### Mean nearest-neighbour distance and minimum direct gap calculated for crystals that contain aluminium

Calculations with PBE in VASP provided the mean nearest-neighbour distance and minimum direct gap of the 7 crystals that contain aluminium listed here.

| crystal | structure | mean nearest-neighbour distance (Å) | minimum direct gap (eV) |
|---|---|---|---|
| Al2Ga4As3P3 | P3m1 | 2.421 | 0.8 |
| Al4SbAs3 | Amm2 | 2.510 | 0.7 |
| AlAgO2 | R3m | 1.993 | 1.6 |
| Y3AlN4 | P-43m | 2.094 | 0.7 |
| ScAlO3 | R3 | 1.946 | 4.5 |
| Al2Ga3Sb5 | I-4m2 | 2.694 | 0.2 |
| AlBiO3 | C2/m | 1.980 | 1.5 |

In this set, ScAlO3 has the smallest mean nearest-neighbour distance, 1.946 Å, and Al2Ga3Sb5 the largest, 2.694 Å. In general, the minimum direct gap is smaller where the mean nearest-neighbour distance is larger. Al2Ga4As3P3 and Y3AlN4 run against this tendency. The mean nearest-neighbour distance is 2.421 Å for Al2Ga4As3P3 and 2.094 Å for Y3AlN4, but the minimum direct gap of Al2Ga4As3P3, 0.8 eV, is larger than that of Y3AlN4, 0.7 eV.